Using VASP 6.6.1 with r2SCAN+D4, we calculated the electron affinity, band gap and ionisation energy of 9 single layers. Here are the numbers. The crystal structures used here had been relaxed beforehand with PBE+D3(BJ).

| crystal | electron affinity (eV) | band gap (eV) | ionisation energy (eV) |
|---|---|---|---|
| Bi2Te3 | 4.23 | 1.4 | 5.601 |
| Bi2S3 | 5.20 | 1.5 | 6.654 |
| CdBr2 | 3.67 | 3.9 | 7.598 |
| Al2SeS | 3.92 | 2.4 | 6.314 |
| Bi2Se3 | 4.92 | 1.3 | 6.194 |
| MgCl2 | 1.60 | 7.0 | 8.625 |
| MgAl2S4 | 3.00 | 2.6 | 5.584 |
| Bi2TeSe2 | 4.63 | 1.5 | 6.165 |
| CaHBr | 2.41 | 4.8 | 7.199 |

For the electron affinity, the range runs from 1.60 eV for MgCl2 up to 5.20 eV for Bi2S3. As a rule of thumb for this table, the larger the band gap, the smaller the electron affinity, although the trend is not strict. One exception is Bi2S3 compared with Bi2Te3: Bi2S3 has the larger band gap of the two (1.5 eV against 1.4 eV), yet its electron affinity is larger (5.20 eV against 4.23 eV). On average, the electron affinity is 4.75 eV for the 4 crystals that contain bismuth and 2.92 eV for all others.